Point defects in crystals that contain silicon and their maximum gap near the Fermi level, distance to the site's neighbours and change in volume per atom

Below are 10 point defects in crystals that contain silicon. Their maximum gap near the Fermi level, distance to the site's neighbours and change in volume per atom were calculated with PBE. The program was the unnamed code.

| crystal | crystal structure | defect | max. gap near the Fermi level (eV) | mean distance to neighbours (Å) | change in volume (%) |
|---|---|---|---|---|---|
| RuSi | P2_13 | Fe-doped, cell of 64 atoms | 0.20 | 2.668 | -0.5 |
| Si3Ge5 | P3m1 | Bi-doped, cell of 72 atoms | 0.24 | 2.698 | 1.3 |
| SiGe | P1 | P-doped, cell of 48 atoms | 0.47 | 2.381 | -0.2 |
| Si4SnC5 | P3m1 | Sb-doped, cell of 70 atoms | 1.01 | 2.077 | -0.2 |
| Si2SnC3 | Cm | Ga-doped, cell of 24 atoms | 1.04 | 2.064 | 1.4 |
| Si3Ge3N8 | P-6 | 6.25% C | 1.32 | 1.834 | 1.5 |
| Si3SnO8 | P2/m | Sb-doped, cell of 48 atoms | 1.88 | 2.080 | 4.0 |
| Si3N4 | P31c | O-doped, cell of 28 atoms | 2.57 | 1.921 | 1.4 |
| Y2Si2O7 | C2/m | Ti-doped, cell of 44 atoms | 3.28 | 2.114 | -2.3 |
| Li4SiO4 | P-1 | N-doped, cell of 36 atoms | 3.46 | 1.739 | 1.1 |

Crystals with a larger maximum gap near the Fermi level mostly have a smaller distance to the site's neighbours. An exception is Ti-doped Y2Si2O7. Its maximum gap near the Fermi level of 3.28 eV is larger than the 1.04 eV of Ga-doped Si2SnC3. Its distance to the site's neighbours of 2.114 Å is larger than the 2.064 Å of Ga-doped Si2SnC3. Split the table into two groups. The 3 crystals that contain oxygen have a mean maximum gap near the Fermi level of 2.87 eV. The rest have a mean of 0.98 eV. The largest maximum gap near the Fermi level in the table belongs to N-doped Li4SiO4, at 3.46 eV. The smallest belongs to Fe-doped RuSi, at 0.20 eV.